# Calculated maximum atomic spin moment and density of states near the Fermi level of point defects in crystals that contain cobalt

This table contains calculated maximum atomic spin moment and density of states near the Fermi level for 8 point defects in crystals that contain cobalt. Method: PBEsol. Code: Quantum ESPRESSO.

| crystal | crystal structure | defect | max. spin moment of an atom (μB) | DOS within 0.4 eV of the Fermi level (states/eV per atom) |
|---|---|---|---|---|
| CoNi3PdPt3 | P-4m2 | 8.33% Cu | 2.0 | 1.238 |
| TiCo | CsCl type | Zr-doped, cell of 32 atoms | 0.7 | 1.064 |
| Fe2CoNi | Pmm2 | Pt-doped, cell of 24 atoms | 2.6 | 1.026 |
| CoNiCu | P3m1 | 11.1% Li | 1.7 | 1.022 |
| Fe3Co2Ni3 | P-4m2 | 16.7% Zn | 2.7 | 0.861 |
| Co2Cu | P-3m1 | 4.17% Fe | 2.6 | 0.856 |
| AlCo | R-3m | Al-on-Co antisite, cell of 32 atoms | 0.7 | 0.840 |
| CoO | R-3m | Li interstitial, cell of 29 atoms | 2.2 | 0.805 |

Sorting by density of states near the Fermi level does not bring the values of maximum atomic spin moment into any recognizable order.